### Minimum direct gap, mean nearest-neighbour distance and ionisation energy for a set of films that contain bismuth

The table lists the minimum direct gap, mean nearest-neighbour distance and ionisation energy of 13 films that contain bismuth, calculated with r2SCAN in VASP 6.6.1.

```
crystal            crystal structure    film  minimum direct gap (eV)  mean nearest-neighbour distance (Å)  ionisation energy (eV)
Bi2O3(010)                    P2_1/c   8.1 Å                     3.11                                 2.11                   5.278
SrBi2O6(11-20)                 P-31m  11.2 Å                     1.24                                 2.12                   7.253
CuBiSeO(100)                  P4/nmm   9.7 Å                     0.18                                 2.30                   4.248
Bi2SeO2(101)                  I4/mmm  11.1 Å                     1.90                                 2.34                   4.780
Bi2TeO2(101)                  I4/mmm  11.4 Å                     1.09                                 2.39                   4.134
BiS2(001)                       C2/m  13.2 Å                     1.75                                 2.40                   5.204
Al3GaBiAs3(11-20)                R3m   8.3 Å                     1.39                                 2.47                   5.049
La2BiN(100)                   P4/nmm   9.5 Å                     0.74                                 2.53                   3.045
Al3BiSbAs(11-20)                P3m1   8.6 Å                     1.32                                 2.57                   4.983
Al2InBi2As(010)                   Cm   6.7 Å                     0.71                                 2.59                   4.721
BiSI(010)                       Pnma   6.2 Å                     1.82                                 2.70                   5.798
Na3Bi(0001)                 P6_3/mmc   4.8 Å                     0.58                                 3.09                   2.808
CsNa2Bi(110)                 Heusler  11.5 Å                     0.44                                 3.34                   2.365
```

The largest minimum direct gap in the table belongs to Bi2O3(010), at 3.11 eV. The smallest minimum direct gap belongs to CuBiSeO(100), at 0.18 eV. The ionisation energy and the minimum direct gap generally rise together across the table. The tendency does not hold for SrBi2O6(11-20) and Bi2SeO2(101). The ionisation energy of SrBi2O6(11-20) is higher, 7.253 eV against 4.780 eV, but its minimum direct gap, 1.24 eV, is smaller than that of Bi2SeO2(101), 1.90 eV. The ionisation energy of Bi2O3(010) (5.278 eV) is close to that of BiS2(001) (5.204 eV), whereas the minimum direct gap differs markedly, at 3.11 eV and 1.75 eV.